PBEsol calculations in VASP gave the density of states near the Fermi level, change in volume per atom and distance to the site's neighbours listed here for 9 point defects in crystals that contain nitrogen.

```
crystal,crystal structure,defect,DOS within 0.4 eV of the Fermi level (states/eV per atom),change in volume (%),mean distance to neighbours (Å)
Ta3CN2,Imm2,16.7% Si,0.410,2.9,2.377
ZrTi2CN2,P3m1,12.5% B,0.310,1.4,2.182
Zr2Hf2C3N,R-3m,"Mo-doped, cell of 32 atoms",0.245,-1.0,2.258
HfTi3N2,Amm2,"As-doped, cell of 24 atoms",0.516,6.2,2.376
Ga2AsN,P3m1,11.1% O,0.113,1.1,2.250
Nb2W3C2N3,P3m1,"P-doped, cell of 40 atoms",0.268,2.0,2.329
TiMoN2,P-6,"W-doped, cell of 36 atoms",0.287,0.1,2.101
ZrHfN2,R-3m,"Pb-doped, cell of 28 atoms",0.290,3.1,2.464
InN,rock salt,25% V,0.374,-5.1,2.288
```

The distance to the site's neighbours ranges from 2.101 Å for W-doped TiMoN2 to 2.464 Å for Pb-doped ZrHfN2. Where the distance to the site's neighbours is larger, the change in volume per atom is usually larger too. Compare InN with 25% V and ZrTi2CN2 with 12.5% B: the distance to the site's neighbours of InN with 25% V is larger (2.288 Å against 2.182 Å), but its change in volume per atom is smaller (-5.1 % against 1.4 %). Of the crystals, 3 contain hafnium. Their mean distance to the site's neighbours is 2.366 Å, against 2.255 Å for the others.